The table lists the density and lattice parameter a of 13 crystals of the NiAs type, which I calculated with PBE in VASP 6.6.1.

```
crystal  density (g/cm³)  a (Å)
CoCu                8.88   2.49
WN                 16.04   2.85
BeS                 2.76   3.30
NbP                 6.45   3.31
TiP                 4.13   3.50
InP                 5.60   3.88
SiPb                7.64   3.97
LuTe                9.07   4.07
NaBr                3.05   4.14
RhBi               11.98   4.18
AgAu               11.78   4.25
LaAs                5.79   4.32
InTe                6.40   4.35
```

Knowing the lattice parameter a of a crystal here says little about its density. The lattice parameter a hardly separates LuTe (4.07 Å) from NaBr (4.14 Å), but the density does, at 9.07 g/cm³ and 3.05 g/cm³. The largest lattice parameter a I found is that of InTe (4.35 Å). The smallest lattice parameter a is that of CoCu (2.49 Å). Measured volumes are usually slightly smaller than those from PBE, so the densities here are likely slightly too low.